Calculations with GLLB-SC, carried out in GPAW 26.7.0, yielded the effective hole masses of the 18 crystals of space group P3m1 that contain carbon shown in the table. The structures used had been relaxed beforehand with PBE. The mean atomic mass follows from the composition and is therefore not a calculated result.

| crystal | hole mass (mₑ) | mean atomic mass (u) |
|---|---|---|
| ZrSiC2 | 2.316 | 36 |
| HfSiC2 | 0.918 | 58 |
| HfSi7C8 | 0.832 | 29 |
| HfSi5C6 | 0.717 | 33 |
| Si7GeC8 | 0.700 | 23 |
| TiSiC2 | 0.682 | 25 |
| Si5SnC6 | 0.675 | 28 |
| Si7PbC8 | 0.639 | 31 |
| Si4SnC5 | 0.589 | 29 |
| Si5GeC6 | 0.555 | 24 |
| CaBe2CS | 0.546 | 20 |
| Si5PbC6 | 0.524 | 35 |
| SiSnC2 | 0.466 | 43 |
| ZrSi7C8 | 0.429 | 24 |
| ZrSi5C6 | 0.424 | 25 |
| SiGeSn2C4 | 0.376 | 48 |
| ZrSnC2 | 0.364 | 58 |
| SiGePb2C4 | 0.139 | 70 |

The effective hole mass ranges from 0.139 mₑ for SiGePb2C4 to 2.316 mₑ for ZrSiC2. In the present data, the effective hole mass and the mean atomic mass are not related in any evident way. Along the series TiSiC2 0.682 mₑ, ZrSiC2 2.316 mₑ, HfSiC2 0.918 mₑ, where only one element changes down a group, the effective hole mass rises at some steps and falls at others.